The table lists the density and mean nearest-neighbour distance of 11 crystals of space group R3m, calculated with PET-OMAD-S in UPET. The column of mean atomic mass is obtained directly from the composition.

```
crystal     density (g/cm³)  mean nearest-neighbour distance (Å)  mean atomic mass (u)
Si2Ge3                  4.2                                 2.40                    55
Ga4InSb5                5.6                                 2.66                   100
NiPtTe2                10.1                                 2.54                   127
Si4Ge                   3.0                                 2.36                    37
In5Sb2P3                5.2                                 2.61                    91
ZnBeSe2                 4.9                                 2.28                    58
SiGe2Sn                 4.9                                 2.46                    73
SbAs                    6.5                                 2.74                    98
Al2In2As3N              4.9                                 2.32                    65
MgSiSb2                 4.1                                 2.61                    74
Ga4InSbP4               4.7                                 2.40                    64
```

Crystals with a larger mean nearest-neighbour distance tend to have a higher mean atomic mass. The trend does not hold for Si2Ge3 relative to Al2In2As3N: mean nearest-neighbour distance 2.40 Å against 2.32 Å, mean atomic mass 55 u against 65 u. The crystal with the larger mean nearest-neighbour distance thus has the lower mean atomic mass. SbAs has the largest mean nearest-neighbour distance in the table, 2.74 Å. The smallest is that of ZnBeSe2, 2.28 Å.